## Table of outward shift of the neighbours and maximum shift of a host atom for point defects in crystals that contain tantalum

Each row gives the outward shift of the neighbours and maximum shift of a host atom of one of 8 point defects in crystals that contain tantalum, as calculated with PBE+D3(BJ) in VASP.

```
crystal,crystal structure,defect,mean outward shift of neighbours (Å),max. shift of a host atom (Å)
TaMoTe2S2,P-6m2,"Mo-on-Ta antisite, cell of 24 atoms",-0.060,0.1
Ta2Mo2SeS7,P3m1,"Mo vacancy (site 2 of 2), cell of 35 atoms",0.028,0.3
TaW3S8,Pmm2,"W vacancy (site 2 of 3), cell of 23 atoms",0.022,0.1
ZrHfTa2S8,P2/m,"S vacancy (next to 2 Hf and 1 Ta), cell of 23 atoms",0.000,0.0
TaSeS,P3m1,"Se vacancy (site 1 of 4), cell of 35 atoms",0.265,0.6
TaNbPdS6,Cm,"S vacancy (site 2 of 6), cell of 26 atoms",0.098,0.2
HfTaSe2S2,Pm,"S vacancy (next to 2 Hf and 1 Ta), cell of 23 atoms",0.306,0.4
TaWSe2S2,P3m1,"Ta vacancy, cell of 23 atoms",0.026,0.1
```

The largest maximum shift of a host atom in the table belongs to the Se vacancy in TaSeS (0.6 Å), the smallest to the S vacancy in ZrHfTa2S8 (0.0 Å). As a rule, a larger maximum shift of a host atom goes with a larger outward shift of the neighbours, though not in every case. Compare the Mo-on-Ta antisite in TaMoTe2S2 with the S vacancy in ZrHfTa2S8: maximum shift of a host atom 0.1 Å against 0.0 Å, outward shift of the neighbours -0.060 Å against 0.000 Å. The maximum shift of a host atom of the Mo-on-Ta antisite in TaMoTe2S2 is larger, yet its outward shift of the neighbours is smaller. Averaged over the 4 crystals that contain selenium, the maximum shift of a host atom is 0.3 Å. For the remaining crystals it is 0.1 Å.